# Calculated values of ionisation energy and band gap, films with (100) faces

For 9 films with (100) faces, the ionisation energy and band gap were calculated with LDA in Quantum ESPRESSO. The results are given below. The crystal structures were relaxed with PBEsol before these calculations.

\begin{tabular}{lrrrr}
\hline
crystal & crystal structure & film & ionisation energy (eV) & band gap (eV) \\
\hline
Al5As3P2(100) & I-4m2 & 7.9 Å & 5.6 & 1.08 \\
SiGeSn(100) & C2/m & 12.4 Å, H-capped & 4.5 & 0.36 \\
SrTiO3(100) & I4/mcm & 11.0 Å & 6.6 & 2.51 \\
SiO2(100) & rutile & 10.5 Å & 8.9 & 4.53 \\
HfO2(100) & rutile & 7.2 Å & 7.9 & 3.79 \\
ZrO2(100) & P4\_2/nmc & 9.0 Å & 5.5 & 2.99 \\
Nb2O5(100) & C2/m & 12.9 Å & 6.1 & 1.40 \\
RuPbO4(100) & P-42\_1m & 4.7 Å & 5.7 & 0.24 \\
Ga2PN(100) & Pmn2\_1 & 7.0 Å & 5.8 & 1.85 \\
\hline
\end{tabular}

The band gap ranges from 0.24 eV for RuPbO4(100) to 4.53 eV for SiO2(100). Ranked by ionisation energy, the crystals largely follow the same ranking in band gap, but the match is not exact. Nb2O5(100) is an exception to this: its ionisation energy is higher than that of ZrO2(100) (6.1 eV against 5.5 eV), yet its band gap is smaller (1.40 eV against 2.99 eV). Splitting the table, the 6 crystals that contain oxygen give a mean band gap of 2.58 eV and the others a mean of 1.10 eV.